**Mean nearest-neighbour distance, density and minimum direct gap of crystals that contain aluminium**

The following table covers 6 crystals that contain aluminium and gives their mean nearest-neighbour distance, density and minimum direct gap as calculated with PBEsol+D3(BJ) in SIESTA.

| crystal | structure | mean nearest-neighbour distance (Å) | density (g/cm³) | minimum direct gap (eV) |
|---|---|---|---|---|
| LuAlGa2O6 | Cm | 1.865 | 6.42 | 2.754 |
| Al3Ga2P5 | I-4m2 | 2.357 | 3.09 | 1.503 |
| AlGa3P4 | I-42m | 2.350 | 3.74 | 1.520 |
| LaAlO3 | cubic perovskite | 2.033 | 6.71 | 3.549 |
| Al3InO6 | R3 | 1.895 | 5.16 | 3.645 |
| Al2InP3 | Imm2 | 2.380 | 3.35 | 1.506 |

At 3.645 eV, the minimum direct gap of Al3InO6 is the largest in the set. Al3Ga2P5 has the smallest, 1.503 eV. The minimum direct gap and the density mostly increase together across the table. The trend fails for Al3InO6 against LuAlGa2O6: Al3InO6 leads in minimum direct gap (3.645 eV against 2.754 eV), but its density is lower (5.16 g/cm³ against 6.42 g/cm³). The mean minimum direct gap is 3.316 eV over the 3 crystals that contain oxygen and 1.510 eV over the others.